Films with (110) faces: work function, surface energy and density of states near the Fermi level

Calculations with PBEsol in VASP provide the work function, surface energy and density of states near the Fermi level of the 12 films with (110) faces shown in the table below.

| crystal | crystal structure | film | work function (eV) | surface energy (J/m²) | DOS within 0.2 eV of the Fermi level (states/eV per atom) |
|---|---|---|---|---|---|
| Ni3Pt(110) | P4/mmm | 7.4 Å | 5.2 | 2.4 | 1.766 |
| TaNb(110) | CsCl type | 9.3 Å | 4.7 | 2.4 | 1.254 |
| SrHf5(110) | P2/m | 5.6 Å | 2.7 | 1.0 | 1.194 |
| TiAl(110) | P4/mmm | 9.9 Å | 4.1 | 1.8 | 0.886 |
| ZrCd2(110) | I4/mmm | 8.8 Å | 3.9 | 1.3 | 0.865 |
| AlCoCu(110) | I4mm | 8.0 Å | 4.8 | 2.0 | 0.795 |
| AlCo(110) | CsCl type | 8.0 Å | 4.9 | 2.4 | 0.709 |
| YAlSi(110) | Cmcm | 7.4 Å | 3.9 | 1.6 | 0.577 |
| In4Cu(110) | Ccce | 5.4 Å | 4.2 | 0.5 | 0.532 |
| ZnNi(110) | P4/mmm | 7.5 Å | 4.6 | 1.9 | 0.479 |
| NiCuSi(110) | half-Heusler | 9.5 Å | 4.8 | 1.6 | 0.473 |
| RuOsB4(110) | Pmm2 | 12.2 Å | 5.5 | 2.3 | 0.298 |

Within this set of crystals, the work function does not appear to depend on the density of states near the Fermi level in any systematic way. Of the crystals listed, Ni3Pt(110) has the highest density of states near the Fermi level, at 1.766 states/eV per atom, and RuOsB4(110) the lowest density of states near the Fermi level, at 0.298 states/eV per atom.